## Table: effective hole mass, minimum direct gap, effective electron mass and volume per atom of crystals that contain boron

We calculated effective hole mass, minimum direct gap, effective electron mass and volume per atom for 8 crystals that contain boron. The method was rev-vdW-DF2 and the program was Quantum ESPRESSO. The results are collected in the table below.

| crystal | structure | hole mass (mₑ) | minimum direct gap (eV) | electron mass (mₑ) | volume per atom (Å³) |
|---|---|---|---|---|---|
| InB2N3 | P6_3/mcm | 1.065 | 2.3 | 0.8 | 12.2 |
| AlB3N4 | Pm | 0.948 | 3.6 | 0.7 | 7.6 |
| BN | Fmm2 | 0.925 | 4.5 | 0.5 | 9.0 |
| BN | R3m | 0.922 | 4.7 | 0.5 | 8.9 |
| AlB5N6 | P-62m | 0.919 | 3.8 | 1.0 | 9.6 |
| B6AsN5 | P-6m2 | 0.424 | 0.5 | 0.1 | 10.7 |
| InBAsN | Amm2 | 0.201 | 0.7 | 0.2 | 19.8 |
| Al2B2AsN3 | P-6m2 | 0.166 | 0.6 | 0.2 | 15.8 |

The volume per atom is largest for InBAsN (19.8 Å³) and smallest for AlB3N4 (7.6 Å³). The minimum direct gap and the volume per atom tend to move in opposite directions. A crystal with a larger minimum direct gap usually has a smaller volume per atom. The tendency does not hold everywhere. Take BN (Fmm2) and AlB3N4. The minimum direct gap of BN (Fmm2) is 4.5 eV and that of AlB3N4 is 3.6 eV, so BN (Fmm2) has the larger minimum direct gap. Even so, the volume per atom of BN (Fmm2) is larger than that of AlB3N4, 9.0 Å³ compared with 7.6 Å³. Averaged over the 3 crystals that contain arsenic, the volume per atom is 15.4 Å³. Averaged over all other crystals, it is 9.5 Å³.